Results for point defects in crystals that contain tin: calculated maximum gap near the Fermi level and distance to the site's neighbours

For each of 17 point defects in crystals that contain tin, the maximum gap near the Fermi level and distance to the site's neighbours given in the table were obtained from r2SCAN calculations carried out with the unnamed plane-wave code.

```
crystal      crystal structure                      defect  max. gap near the Fermi level (eV)  mean distance to neighbours (Å)
SnPb3O6                    R-3                    8.33% In                                1.32                             2.18
SnO2                  P4_2/mnm  Ti-doped, cell of 24 atoms                                2.33                             1.99
ZnCuAgSnTe4                I-4  Ti-doped, cell of 32 atoms                                0.26                             2.65
Ca2SnO4                   Pbam   C-doped, cell of 56 atoms                                1.66                             2.10
Cu4SnP10                   R3m  Se-doped, cell of 30 atoms                                0.50                             2.40
CdSnO3                     R-3  Sb-doped, cell of 40 atoms                                1.61                             2.02
Si7Ge4Sn                    Cm  Sb-doped, cell of 24 atoms                                0.35                             2.64
ThPdSn            half-Heusler                    12.5% As                                0.36                             2.99
ZnSnAs2                  I-42d  Cu-doped, cell of 32 atoms                                0.21                             2.38
ZrPtSn            half-Heusler  Pb-doped, cell of 48 atoms                                1.11                             2.81
ZnAg2SnS4               Pmn2_1  Br-doped, cell of 32 atoms                                0.46                             2.81
MgAg2SnTe4               I-42m  Zn-doped, cell of 40 atoms                                0.31                             2.69
HfSnO4                    Pmma                     6.25% N                                1.62                             2.02
Os3Sn15O14                  Cm   F-doped, cell of 32 atoms                                1.84                             2.26
Cu2ZnSnS4                  I-4                      20% Si                                0.66                             2.17
SiSn6O8                  F-43m                    16.7% Ge                                1.88                             1.87
MgCdSn2O6                   R3  Ta-doped, cell of 40 atoms                                2.52                             2.01
```

Among the crystals in the table, ThPdSn with 12.5% As has the largest distance to the site's neighbours, at 2.99 Å, and SiSn6O8 with 16.7% Ge has the smallest distance to the site's neighbours, at 1.87 Å. An inverse relation between maximum gap near the Fermi level and distance to the site's neighbours is apparent. Crystals whose maximum gap near the Fermi level is larger generally have a smaller distance to the site's neighbours, though not in every case. Pb-doped ZrPtSn and Cu-doped ZnSnAs2 go against this tendency. Pb-doped ZrPtSn has the larger maximum gap near the Fermi level of the two (1.11 eV against 0.21 eV). Yet its distance to the site's neighbours is larger: 2.81 Å against 2.38 Å.